# Crystals of space group Pm-3m: shear modulus, density and elastic constant C11

Calculated values of shear modulus, density and elastic constant C11 for 16 crystals of space group Pm-3m follow. Method: SevenNet-l3i5. Program: SevenNet 0.13.0.

| crystal | shear modulus (GPa) | density (g/cm³) | C11 (GPa) |
|---|---|---|---|
| Se | 10 | 5.80 | 99.0 |
| Ca3BiN | 36 | 4.79 | 101.2 |
| Sc3CdC | 46 | 4.53 | 174.6 |
| Sc3InN | 58 | 4.89 | 189.2 |
| Sc3AlN4 | 135 | 4.14 | 354.1 |
| Y4PSe3 | 32 | 5.44 | 190.6 |
| La3SnO | 17 | 7.03 | 86.4 |
| Ca3AsN | 40 | 3.20 | 111.8 |
| MgSc3C | 43 | 2.94 | 166.5 |
| Ba3PbO | 16 | 6.15 | 56.9 |
| NdNi3C | 29 | 8.56 | 228.6 |
| Ca3SbN | 37 | 3.67 | 100.3 |
| InFe3C | 53 | 8.47 | 341.6 |
| Ca3AuN | 28 | 4.84 | 100.5 |
| Y3AlN4 | 103 | 5.26 | 286.3 |
| Mn4N | 88 | 7.40 | 402.0 |

As a rule, the elastic constant C11 is higher where the shear modulus is higher. Against this, Ca3AsN has a higher shear modulus than NdNi3C (40 GPa against 29 GPa) but a lower elastic constant C11 (111.8 GPa against 228.6 GPa).

The shear modulus is highest for Sc3AlN4 and lowest for Se, at 135 GPa and 10 GPa. Mean shear modulus: 66 GPa for the 8 crystals that contain nitrogen, 31 GPa for the rest.